## Calculated work function and net spin moment per atom: films that contain manganese

Here we have 14 films that contain manganese, and for each one the table lists the work function and net spin moment per atom, all calculated with r2SCAN in VASP 6.6.1. These calculations start from structures relaxed earlier with another method, namely PBEsol.

<table>
<tr><th>crystal</th><th>crystal structure</th><th>film</th><th>work function (eV)</th><th>net moment per atom (μB)</th></tr>
<tr><td>MnPt3(111)</td><td>Cu3Au type</td><td>8.9 Å</td><td>5.15</td><td>1.2</td></tr>
<tr><td>MnFe2(001)</td><td>Fmmm</td><td>6.0 Å</td><td>4.90</td><td>2.0</td></tr>
<tr><td>MnFeNi2(110)</td><td>Pmmm</td><td>8.1 Å</td><td>4.72</td><td>2.0</td></tr>
<tr><td>MnAl(101)</td><td>P4/mmm</td><td>10.7 Å</td><td>4.71</td><td>1.4</td></tr>
<tr><td>MnAl2Cu(110)</td><td>P4/mmm</td><td>5.9 Å</td><td>4.70</td><td>0.8</td></tr>
<tr><td>MnS2(001)</td><td>Pa-3</td><td>10.9 Å</td><td>4.64</td><td>0.7</td></tr>
<tr><td>MnRh2Sn(110)</td><td>Heusler</td><td>8.8 Å</td><td>4.60</td><td>1.2</td></tr>
<tr><td>MnCu2Sn(001)</td><td>Cmcm</td><td>6.5 Å</td><td>4.41</td><td>1.0</td></tr>
<tr><td>MnSn2(101)</td><td>I4/mcm</td><td>6.2 Å</td><td>4.31</td><td>1.0</td></tr>
<tr><td>MnFe6(100)</td><td>C2/m</td><td>13.1 Å</td><td>4.28</td><td>2.3</td></tr>
<tr><td>Mn2Ga5(100)</td><td>P4/mbm</td><td>8.7 Å</td><td>4.21</td><td>0.8</td></tr>
<tr><td>CaMnSn(100)</td><td>P4/nmm</td><td>6.7 Å</td><td>3.42</td><td>1.3</td></tr>
<tr><td>LiMnAs(100)</td><td>P4/nmm</td><td>5.7 Å</td><td>3.36</td><td>0.9</td></tr>
<tr><td>SrMn2P2(11-20)</td><td>P-3m1</td><td>3.8 Å</td><td>2.92</td><td>1.4</td></tr>
</table>

Nothing in the table has a net spin moment per atom above that of MnFe6(100), 2.3 μB, or below that of MnS2(001), 0.7 μB. Sorting these crystals by net spin moment per atom tells us nothing clear about their work function. The 3 crystals that contain iron have a mean net spin moment per atom of 2.1 μB, and the rest a mean of 1.1 μB.